# Mean nearest-neighbour distance and Debye temperature of crystals that contain tantalum

Listed below are 11 crystals that contain tantalum together with their mean nearest-neighbour distance and Debye temperature. These values were obtained from calculations with MACE-MPA-0 performed in MACE 0.3.16.

| crystal | structure | mean nearest-neighbour distance (Å) | elastic Debye temperature (K) |
|---|---|---|---|
| K2TaNbO6 | Fm-3m | 2.185 | 609.4 |
| TaWMo2C4 | P3m1 | 2.198 | 543.2 |
| TaAlO4 | I4_1/amd | 1.798 | 485.5 |
| TaW2Si4Ge2 | Cm | 2.636 | 525.5 |
| Ta5NbN3 | Cm | 2.159 | 380.8 |
| TaNb5N6 | P-6m2 | 2.214 | 663.5 |
| TaAlO4 | Cmmm | 1.958 | 597.0 |
| Hf2TiTaO8 | P2 | 2.009 | 336.4 |
| TiTaC2 | P4/mmm | 2.195 | 715.1 |
| Ta2V2C3N | Fmm2 | 2.162 | 488.5 |
| TaNbW | Amm2 | 2.801 | 268.0 |

Among these crystals, TaNbW had the lowest Debye temperature (268.0 K) and TiTaC2 the highest (715.1 K). Within this set of crystals, the Debye temperature and the mean nearest-neighbour distance showed no clear connection.